**Calculated lattice parameter b, minimum direct gap, volume per atom and density of crystals of space group Pnma that contain selenium**

Using CP2K and LDA, we calculated the lattice parameter b, minimum direct gap, volume per atom and density of 9 crystals of space group Pnma that contain selenium, and the table that follows lists them for each crystal.

```json
[
  {"crystal": "BiSeBr", "b (Å)": 4.07, "minimum direct gap (eV)": 1.5, "volume per atom (Å³)": 28.357, "density (g/cm³)": 7.18},
  {"crystal": "ScSbSe3", "b (Å)": 3.93, "minimum direct gap (eV)": 1.0, "volume per atom (Å³)": 22.812, "density (g/cm³)": 5.88},
  {"crystal": "GaSbSe3", "b (Å)": 3.93, "minimum direct gap (eV)": 0.8, "volume per atom (Å³)": 25.925, "density (g/cm³)": 5.49},
  {"crystal": "BiSbSe3", "b (Å)": 4.03, "minimum direct gap (eV)": 0.8, "volume per atom (Å³)": 26.622, "density (g/cm³)": 7.08},
  {"crystal": "Bi2Se3", "b (Å)": 4.09, "minimum direct gap (eV)": 0.8, "volume per atom (Å³)": 27.173, "density (g/cm³)": 8.00},
  {"crystal": "Sb2Se3", "b (Å)": 3.97, "minimum direct gap (eV)": 0.7, "volume per atom (Å³)": 26.142, "density (g/cm³)": 6.10},
  {"crystal": "In2Se3", "b (Å)": 3.90, "minimum direct gap (eV)": 0.7, "volume per atom (Å³)": 28.733, "density (g/cm³)": 5.39},
  {"crystal": "As2Se3", "b (Å)": 3.71, "minimum direct gap (eV)": 0.7, "volume per atom (Å³)": 22.941, "density (g/cm³)": 5.60},
  {"crystal": "SbAsSe3", "b (Å)": 3.82, "minimum direct gap (eV)": 0.3, "volume per atom (Å³)": 24.604, "density (g/cm³)": 5.85}
]
```

The lattice parameter b is largest for Bi2Se3, at 4.09 Å, and smallest for As2Se3, at 3.71 Å. Crystals with a larger lattice parameter b tend to have a higher density as well.

Contrary to this tendency, GaSbSe3 has a larger lattice parameter b than SbAsSe3 (3.93 Å against 3.82 Å), while its density is lower (5.49 g/cm³ against 5.85 g/cm³). Compare also In2Se3 with As2Se3. Although In2Se3 has the larger lattice parameter b, 3.90 Å as opposed to 3.71 Å, the density of In2Se3 is lower: 5.39 g/cm³ against 5.60 g/cm³ for As2Se3. The 3 crystals that contain bismuth have a mean lattice parameter b of 4.06 Å, while the others average 3.88 Å.